# Electron affinity, band gap and ionisation energy of films that contain selenium

This table gives calculated values of the electron affinity, band gap and ionisation energy for 12 films that contain selenium, obtained with PBE+D3(BJ) in GPAW. The structures used here come from an earlier relaxation with PBE.

```
crystal           crystal structure                     film  electron affinity (eV)  band gap (eV)  ionisation energy (eV)
BiSb3Te3Se3(010)                 Cm                    8.3 Å                    3.75           0.93                    4.68
Sb4Te3Se3(010)                 C2/m                    4.2 Å                    3.36           1.50                    4.86
InCuSe2(110)                  I-42d                    4.1 Å                    3.79           1.25                    5.04
Hg3TeSe2(010)                  Imm2                    6.8 Å                    4.51           0.57                    5.08
Be3Se2O(11-20)                    –   11 Å, O at the surface                    2.01           3.17                    5.17
HgSe(110)               zinc blende                    8.9 Å                    4.75           0.63                    5.38
In2SeS(100)                  Pmn2_1                    8.2 Å                    4.39           1.31                    5.70
HgCdSe2(11-20)                 P3m1                    6.6 Å                    4.36           1.35                    5.71
MgZn2SeS2(100)                I-4m2                    4.0 Å                    3.08           2.87                    5.95
BeSe(11-20)                       –  11 Å, Se at the surface                    2.91           3.13                    6.03
Si2SeO3(0001)                     –   7 Å, Se at the surface                    3.61           2.48                    6.09
Mg2SeS(11-20)                  P3m1                    8.3 Å                    3.46           2.94                    6.39
```

Of the crystals listed, Be3Se2O(11-20) has the largest band gap, 3.17 eV, and Hg3TeSe2(010) has the smallest, 0.57 eV. There is a general tendency for the band gap to be smaller where the electron affinity is larger.

Compare In2SeS(100) (electron affinity 4.39 eV, band gap 1.31 eV) with BiSb3Te3Se3(010) (electron affinity 3.75 eV, band gap 0.93 eV). The electron affinity is larger for In2SeS(100), but the band gap is larger, contrary to the tendency. The mean band gap is 0.85 eV for the 3 crystals that contain mercury and 2.18 eV for all others.